### Crystals that contain selenium and their calculated formation energy and shear modulus

Calculated values of the formation energy and shear modulus for 10 crystals that contain selenium are summarized below. The calculations used PET-MAD-S 1.6 as implemented in UPET.

| crystal | structure | formation energy (eV/atom) | shear modulus (GPa) |
|---|---|---|---|
| Mg6Te5Se | P-3m1 | -1.0586 | 32 |
| ZnSe | wurtzite | -0.8669 | 28 |
| SnBi2Se4 | Cmme | -0.3412 | 24 |
| MgZn2CdSe2S2 | Cmm2 | -1.0443 | 24 |
| Ba2YScSe5 | Cmc2_1 | -2.2496 | 23 |
| Zn3CdHgSe5 | Imm2 | -0.7141 | 23 |
| Zn3HgTe2Se2 | Cm | -0.5614 | 21 |
| Zn4Cd8Te4Se5S3 | P1 | -0.7159 | 17 |
| Hg8Te4Se3S | C2/m | -0.0682 | 16 |
| Hg5Te4Se | I-4 | -0.2169 | 12 |

Among these crystals, Hg8Te4Se3S has the highest formation energy, -0.0682 eV/atom, and Ba2YScSe5 the lowest, -2.2496 eV/atom. As a rule, though not without exceptions, the crystals with the higher shear moduli show the lower formation energies. Compared with Ba2YScSe5, ZnSe has a higher shear modulus (28 GPa versus 23 GPa) but a formation energy that is higher (-0.8669 eV/atom versus -2.2496 eV/atom), contrary to the general tendency. Averaged over the 4 crystals that contain mercury, the formation energy is -0.3901 eV/atom. For the remaining crystals, the average is -1.0461 eV/atom. The calculations say nothing about whether all of these crystals can be made, and several of them exist so far only on paper.